For 14 films that contain selenium, the ionisation energy, band gap and electron affinity were calculated with PBE+D3, using CP2K. The results are given in the table below. The crystal structures had been relaxed with PBE before these calculations were run.

```
crystal            crystal structure                     film  ionisation energy (eV)  band gap (eV)  electron affinity (eV)
Zn6Cd2SeS7(11-20)                  –   8 Å, Se at the surface                   6.132            2.2                    3.89
MgCdSe2(11-20)                  P3m1                    8.6 Å                   6.052            2.1                    3.95
BaSe(110)                  rock salt                    9.4 Å                   3.975            1.9                    2.03
Cd5Te2Se2S(11-20)                R3m                    6.7 Å                   5.361            1.5                    3.87
ZnCdTeSe(11-20)                  R3m                    8.8 Å                   5.353            1.5                    3.87
Zn3Te2Se(10-10)                    –  11 Å, Se at the surface                   5.485            1.4                    4.09
ZnIn2Se4(101)                  I-42m                    5.2 Å                   6.269            1.4                    4.89
InCuSe2(110)                   I-42d                    4.2 Å                   5.239            1.2                    4.05
Cd3HgSe2S2(010)                   Cm                   10.8 Å                   5.713            1.2                    4.52
BaSeS(010)                        Cc                    9.9 Å                   4.399            1.1                    3.26
Sb4Te3Se3(110)                  C2/m                    7.0 Å                   4.961            0.9                    4.11
Bi3SbTe5Se(010)                   Cm                    8.6 Å                   4.973            0.8                    4.14
CuBiTeSe(010)                 Pmc2_1                    4.4 Å                   4.601            0.8                    3.80
CuBiSeO(100)                  P4/nmm                    4.0 Å                   3.995            0.4                    3.58
```

At the upper end of the ionisation energy values is ZnIn2Se4(101), with 6.269 eV. At the lower end is BaSe(110), with 3.975 eV. In most cases, a higher ionisation energy goes together with a larger electron affinity. Compare Zn6Cd2SeS7(11-20) and Bi3SbTe5Se(010): the ionisation energy is higher for Zn6Cd2SeS7(11-20) (6.132 eV as opposed to 4.973 eV), yet the electron affinity of Zn6Cd2SeS7(11-20) is smaller, at 3.89 eV against 4.14 eV. BaSe(110) and CuBiSeO(100) have nearly the same ionisation energy (3.975 eV and 3.995 eV), yet their values of electron affinity differ clearly: 2.03 eV and 3.58 eV.